This report covers 11 crystals of space group I4/mmm. For each of them I calculated the Debye temperature, maximum zone-centre phonon frequency without LO shift, shear modulus and bulk modulus with PET-OMAD-S in UPET, and the table gives the values.

```
crystal    elastic Debye temperature (K)  max. phonon at Γ, no LO shift (cm⁻¹)  shear modulus (GPa)  bulk modulus (GPa)
TlNi2S2                            170.0                                307.33                 12.6                55.8
SrAg2Ge2                           259.4                                227.66                 33.0                67.5
AgAuSn                             165.8                                148.37                 21.1                92.1
BaPd2P2                            307.5                                288.28                 44.2               104.9
Lu3InN4                            463.4                                492.91                124.9               123.8
Sc2GaC2                            638.0                                687.32                 96.6               131.4
ZrPd2Si2                           372.5                                548.32                 59.6               167.4
Y2Sc2AlN5                          747.7                                796.22                136.7               177.3
ZrPt2Si2                           295.8                                565.75                 55.5               187.2
W2Ge3                              338.9                                219.19                 81.6               197.8
ZrTi2C3                            783.1                                674.92                156.8               236.2
```

As far as I can see, the shear modulus tends to follow the Debye temperature: where the Debye temperature is higher, the shear modulus is usually higher too. The trend does not hold for TlNi2S2 and AgAuSn. Although the Debye temperature of TlNi2S2 is higher (170.0 K compared with 165.8 K), its shear modulus of 12.6 GPa is lower than the 21.1 GPa of AgAuSn. The Debye temperature ranges from 165.8 K for AgAuSn to 783.1 K for ZrTi2C3.